## Formation energy and effective electron mass of crystals of space group Im-3m

Using SIESTA 5.4.2, the formation energy and effective electron mass were calculated at the PBE level for 8 crystals of space group Im-3m, and the values are summarised in the following table. The mean atomic mass is not a calculated quantity but follows directly from the chemical formula.

| crystal | formation energy (eV/atom) | mean atomic mass (u) | electron mass (mₑ) |
|---|---|---|---|
| Cs4I3Br | -2.004 | 124 | 0.288 |
| Cs4I3Cl | -2.013 | 118 | 0.302 |
| Cs4IBr3 | -2.093 | 112 | 0.312 |
| Cs4ICl3 | -2.154 | 96 | 0.354 |
| La3YAl4O12 | -3.422 | 40 | 0.533 |
| LaY3Al4O12 | -3.370 | 35 | 0.487 |
| Y3AlF12 | -3.998 | 33 | 0.547 |
| YAl3F12 | -3.659 | 25 | 0.567 |

A larger effective electron mass is, on the whole, accompanied by a lower mean atomic mass. This tendency is not without exceptions. La3YAl4O12 has a larger effective electron mass than LaY3Al4O12 (0.533 mₑ against 0.487 mₑ), yet its mean atomic mass is higher (40 u against 35 u). The mean effective electron mass is 0.314 mₑ for the 4 crystals that contain iodine and 0.533 mₑ for those that do not. Of the crystals considered, YAl3F12 has the largest effective electron mass, at 0.567 mₑ, whereas Cs4I3Br, at 0.288 mₑ, has the smallest.